# Table of density of states near the Fermi level and maximum shift of a host atom for hydrogen interstitials

For 7 hydrogen interstitials I give here the density of states near the Fermi level and maximum shift of a host atom. The values come from my own calculations with PBE, run in the unnamed plane-wave code.

```json
[
  {"crystal": "NiPt3Si3Ge", "crystal structure": "Pm", "defect": "H interstitial, cell of 33 atoms", "DOS within 0.4 eV of the Fermi level (states/eV per atom)": 0.30, "max. shift of a host atom (Å)": 0.236},
  {"crystal": "Pd3PtGe4", "crystal structure": "Pm", "defect": "H interstitial, cell of 33 atoms", "DOS within 0.4 eV of the Fermi level (states/eV per atom)": 0.30, "max. shift of a host atom (Å)": 0.184},
  {"crystal": "ZrN", "crystal structure": "rock salt", "defect": "H interstitial, cell of 55 atoms", "DOS within 0.4 eV of the Fermi level (states/eV per atom)": 0.32, "max. shift of a host atom (Å)": 0.132},
  {"crystal": "Zr7HfN8", "crystal structure": "C2/m", "defect": "H interstitial, cell of 33 atoms", "DOS within 0.4 eV of the Fermi level (states/eV per atom)": 0.33, "max. shift of a host atom (Å)": 0.125},
  {"crystal": "TiCoNiSi6", "crystal structure": "P3m1", "defect": "H interstitial, cell of 37 atoms", "DOS within 0.4 eV of the Fermi level (states/eV per atom)": 0.30, "max. shift of a host atom (Å)": 0.092},
  {"crystal": "TaWN2", "crystal structure": "Pmm2", "defect": "H interstitial, cell of 25 atoms", "DOS within 0.4 eV of the Fermi level (states/eV per atom)": 0.40, "max. shift of a host atom (Å)": 0.074},
  {"crystal": "Zr2Ni", "crystal structure": "I4/mcm", "defect": "H interstitial, cell of 25 atoms", "DOS within 0.4 eV of the Fermi level (states/eV per atom)": 1.10, "max. shift of a host atom (Å)": 0.051}
]
```

I see a general tendency for the density of states near the Fermi level to be lower in crystals whose maximum shift of a host atom is larger. The H interstitial in ZrN has a larger maximum shift of a host atom than the H interstitial in TiCoNiSi6 (0.132 Å against 0.092 Å), yet its density of states near the Fermi level is higher: 0.32 states/eV per atom against 0.30 states/eV per atom. Among the crystals that contain zirconium, 3 in all, the density of states near the Fermi level averages 0.58 states/eV per atom. The remaining crystals average 0.33 states/eV per atom.